What follows is a table of 7 films that contain indium, each given with its mean nearest-neighbour distance and surface energy. None of these figures was measured: they come from calculations with PET-MAD-S 1.6+D3(BJ), carried out in UPET 0.3.1.

| crystal | crystal structure | film | mean nearest-neighbour distance (Å) | surface energy (J/m²) |
|---|---|---|---|---|
| In2S3(0001) | R-3c | 8.7 Å | 2.573 | 0.262 |
| InCuSe2(110) | I-42d | 4.2 Å | 2.435 | 0.495 |
| GaIn2As3(100) | Imm2 | 8.4 Å | 2.502 | 0.697 |
| Al2Ga2InAs5(010) | Cm | 4.1 Å | 2.421 | 0.709 |
| Ga3In2SbAs4(100) | I-4m2 | 6.3 Å | 2.529 | 0.741 |
| InAlN2(110) | I-42d | 10.0 Å | 1.914 | 2.171 |
| Sc4InN5(100) | C2/m | 18.4 Å | 2.154 | 3.889 |

As a rule, though not without exceptions, the surface energy falls as the mean nearest-neighbour distance rises. The tendency does not hold everywhere. For Ga3In2SbAs4(100), the mean nearest-neighbour distance is 2.529 Å, above the 2.435 Å of InCuSe2(110), but the surface energy of Ga3In2SbAs4(100), 0.741 J/m², is higher than that of InCuSe2(110), 0.495 J/m². The mean nearest-neighbour distance ranges from 1.914 Å for InAlN2(110) to 2.573 Å for In2S3(0001).